The table lists 6 crystals of space group I-4m2 that contain boron together with their volume per atom and lattice parameter c, as calculated with PBEsol in the unnamed code. We did not calculate the mean atomic mass. It is simply worked out from the formula.

```
crystal  volume per atom (Å³)  mean atomic mass (u)   c (Å)
FeCoB2                    7.7                    34  14.561
MnCoB2                    7.8                    34  14.652
MnCrB2                    8.1                    32  15.272
VCoB2                     8.2                    33  15.074
CoRuB2                    8.6                    45  16.058
HfCoB2                   10.2                    65  16.780
```

None of the other crystals reaches the lattice parameter c of HfCoB2, which is 16.780 Å, and none goes below that of FeCoB2, which is 14.561 Å. Where the lattice parameter c is larger, the volume per atom is usually larger too. A case that breaks the pattern is MnCrB2 next to VCoB2. Its lattice parameter c is larger, 15.272 Å compared with 15.074 Å, and still its volume per atom is smaller, 8.1 Å³ compared with 8.2 Å³.